# Calculated density of states near the Fermi level, volume per atom and lattice parameter c of crystals with the hcp structure

The table below lists 13 crystals with the hcp structure with their density of states near the Fermi level, volume per atom and lattice parameter c, all calculated with MS2 in VASP 6.6.1.

\begin{tabular}{lrrr}
\hline
crystal & DOS within 0.2 eV of the Fermi level (states/eV per atom) & volume per atom (Å³) & c (Å) \\
\hline
Co & 0.82 & 10.402 & 3.991 \\
Rh & 1.62 & 13.684 & 4.352 \\
Ir & 1.14 & 14.020 & 4.400 \\
Pd & 1.99 & 14.661 & 4.604 \\
Pt & 1.58 & 14.987 & 4.703 \\
Mo & 1.21 & 15.884 & 4.894 \\
Au & 0.29 & 16.932 & 4.798 \\
Li & 0.47 & 19.986 & 5.035 \\
Cd & 0.22 & 21.232 & 5.636 \\
Hf & 0.74 & 21.567 & 4.984 \\
Zr & 0.90 & 23.179 & 5.138 \\
Lu & 1.55 & 27.611 & 5.286 \\
La & 1.85 & 36.274 & 5.996 \\
\hline
\end{tabular}

There is a tendency for the lattice parameter c to be larger where the volume per atom is larger. The trend breaks for Zr and Cd. Although Zr has the larger volume per atom of the two (23.179 Å³ and 21.232 Å³), its lattice parameter c is smaller, at 5.138 Å against 5.636 Å. The volume per atom ranges from 10.402 Å³ for Co up to 36.274 Å³ for La.